## Calculated band gaps of crystals that contain boron

The following table gives calculated band gaps for 6 crystals that contain boron. The calculations used RPBE as implemented in VASP 6.6.1. The calculations start from structures that had already been relaxed with r2SCAN. The mean atomic mass is given by the composition alone and requires no calculation of the crystal.

```
crystal          band gap (eV)  mean atomic mass (u)
BN (wurtzite)             5.26                 12.41
AlBN2 (R3m)               3.27                 16.45
ScBN2 (R3m)               2.64                 20.95
InBN2 (R3m)               0.91                 38.41
V5SiB2 (I4/mcm)           0.00                 38.05
BSbN2 (R3m)               0.00                 40.15
```

A larger band gap tends to go with a lower mean atomic mass, although not in every case. InBN2 has a larger band gap than V5SiB2 (0.91 eV against 0.00 eV), yet its mean atomic mass is higher, at 38.41 u against 38.05 u.